Effective electron mass and minimum direct gap for crystals of space group I-4

For 20 crystals of space group I-4, GPAW 26.7.0 calculations at the PBEsol level give the effective electron mass and minimum direct gap shown below. Unlike the other columns, mean atomic mass is taken from the formula rather than calculated.

\begin{tabular}{lrrr}
\hline
crystal & electron mass (mₑ) & mean atomic mass (u) & minimum direct gap (eV) \\
\hline
ZnAg2SiTe4 & 0.069 & 102 & 0.581 \\
ZnCu2GeS4 & 0.124 & 49 & 0.596 \\
CaGaInTe4 & 0.218 & 105 & 0.786 \\
Zn4HgTe5 & 0.063 & 110 & 0.831 \\
LiGa2CuSe4 & 0.118 & 66 & 0.892 \\
Al2CuAgSe4 & 0.112 & 68 & 0.896 \\
ZrSnSe4 & 0.671 & 88 & 1.066 \\
ZnGa2Te4 & 0.335 & 102 & 1.125 \\
MgZnSnSe4 & 0.164 & 75 & 1.195 \\
AlAg2BSe4 & 0.126 & 71 & 1.269 \\
YGaCu2S4 & 0.269 & 52 & 1.335 \\
Al4SeC2S & 0.308 & 30 & 1.357 \\
MgCuAgSiS4 & 0.219 & 44 & 1.418 \\
Be4HgTe5 & 0.436 & 87 & 2.246 \\
Li2AlInS4 & 0.355 & 35 & 2.873 \\
Ca2WTeO8 & 1.119 & 43 & 2.973 \\
ZrHfGeSnO8 & 0.539 & 49 & 3.572 \\
ZnCdC4S4N4 & 2.531 & 29 & 3.676 \\
BAsO4 & 0.678 & 25 & 4.866 \\
BeSO4 & 0.537 & 18 & 7.291 \\
\hline
\end{tabular}

A larger minimum direct gap tends to go with a larger effective electron mass. Against this tendency, the minimum direct gap of MgCuAgSiS4 exceeds that of ZrSnSe4 (1.418 eV against 1.066 eV), while its effective electron mass is smaller: 0.219 mₑ against 0.671 mₑ. Effective electron mass ranges from 0.063 mₑ for Zn4HgTe5 to 2.531 mₑ for ZnCdC4S4N4.